### Band gap and lattice parameter a for a set of crystals of space group P3m1 that contain sulfur

The table below lists the band gap and lattice parameter a of 9 crystals of space group P3m1 that contain sulfur, calculated with r2SCAN+rVV10 in VASP 6.6.1. The mean atomic mass in the table is not a result of the calculations. It follows directly from the chemical formula. The calculations say nothing about whether each of these crystals can be made. Some of them have so far existed only on paper.

| crystal | mean atomic mass (u) | band gap (eV) | a (Å) |
|---|---|---|---|
| TaWSe3S | 106 | 0.000 | 3.343 |
| NbReTe3S | 116 | 0.000 | 3.553 |
| TaSn3SeS7 | 70 | 0.000 | 3.611 |
| NbSnSeS3 | 64 | 0.000 | 3.495 |
| TiSn3SeS7 | 59 | 0.412 | 3.629 |
| W2TeS3 | 99 | 0.498 | 3.258 |
| Mo2SeS3 | 61 | 0.812 | 3.206 |
| Li4SeS3 | 25 | 1.021 | 4.007 |
| Al4TeSe2S | 53 | 1.041 | 3.787 |

In most cases, the crystals whose mean atomic mass is higher are those whose band gap is smaller. One exception is W2TeS3, whose mean atomic mass of 99 u is higher than the 64 u of NbSnSeS3, whilst its band gap, 0.498 eV, is larger than 0.000 eV. If you split the table into the 3 crystals that contain tin and the rest, the mean band gap is 0.137 eV for the first group and 0.562 eV for the second.